Table of density and mean nearest-neighbour distance for crystals that contain nitrogen

Listed below are 12 crystals that contain nitrogen with their density and mean nearest-neighbour distance, calculated in UPET at the PET-OMat-S+D3(BJ) level. The mean atomic mass requires no calculation. It is fixed by the formula.

```
crystal            density (g/cm³)  mean nearest-neighbour distance (Å)  mean atomic mass (u)
B5P3N2 (Imm2)                 3.22                                1.709                  17.5
Al7GaN8 (P3m1)                3.65                                1.895                  23.2
Al3InN4 (Cm)                  4.51                                1.922                  31.5
ScAlN2 (Cmmm)                 3.25                                1.938                  25.0
Ga4PN3 (P-6m2)                4.10                                1.980                  44.0
Sc3AlN4 (Amm2)                3.29                                1.994                  27.2
Al7InN8 (Cmmm)                4.91                                2.002                  26.0
YScGa2N4 (P4mm)               5.96                                2.043                  41.2
Sc3Al2N5 (I4/mmm)             4.21                                2.106                  25.9
ScGaN2 (C2)                   5.66                                2.131                  35.7
ScAlIn4N6 (Pm)                7.23                                2.212                  51.3
Sr3InN3 (P6_3/m)              4.91                                2.327                  60.0
```

Of all entries, ScAlIn4N6 has the highest density (7.23 g/cm³) and B5P3N2 the lowest density (3.22 g/cm³). In most cases, a larger mean nearest-neighbour distance goes with a higher density.

Compared with Al3InN4, Sc3AlN4 has a larger mean nearest-neighbour distance (1.994 Å against 1.922 Å) but a density that is lower (3.29 g/cm³ against 4.51 g/cm³). This pair runs against the tendency. The 4 crystals that contain indium have a mean density of 5.39 g/cm³, the others a mean of 4.17 g/cm³. Sc3AlN4 and Al7InN8 have nearly the same mean nearest-neighbour distance (1.994 Å and 2.002 Å) but clearly different densities (3.29 g/cm³ and 4.91 g/cm³).